The table below lists the density and mean nearest-neighbour distance of 10 crystals that contain aluminium, all calculated with RPBE in SIESTA 5.4.2. Keep in mind that RPBE tends to overestimate volumes a little, which makes the densities a bit too low.

| crystal | structure | density (g/cm³) | mean nearest-neighbour distance (Å) |
|---|---|---|---|
| Al5AgTe8 | F-43m | 5.037 | 2.7642 |
| Ca2AlAuO4 | P4/mmm | 5.501 | 2.2047 |
| AlInP2 | R3m | 3.485 | 2.4511 |
| TaAlO4 | P-4m2 | 7.344 | 1.9299 |
| AlInO3 | R32 | 5.597 | 2.0101 |
| AlInO3 | cubic perovskite | 6.008 | 2.0267 |
| LaAlGaAu3 | P2/m | 10.887 | 2.8309 |
| Al6AsP5 | P31m | 2.495 | 2.4068 |
| AlInSbP | Pmm2 | 4.229 | 2.5774 |
| Al2W | Cmmm | 8.534 | 2.6699 |

In this table the mean nearest-neighbour distance and the density do not seem to be related in any clear way. If we split the table, the 3 crystals that contain phosphorus average 3.403 g/cm³ in density, and the remaining ones 6.987 g/cm³.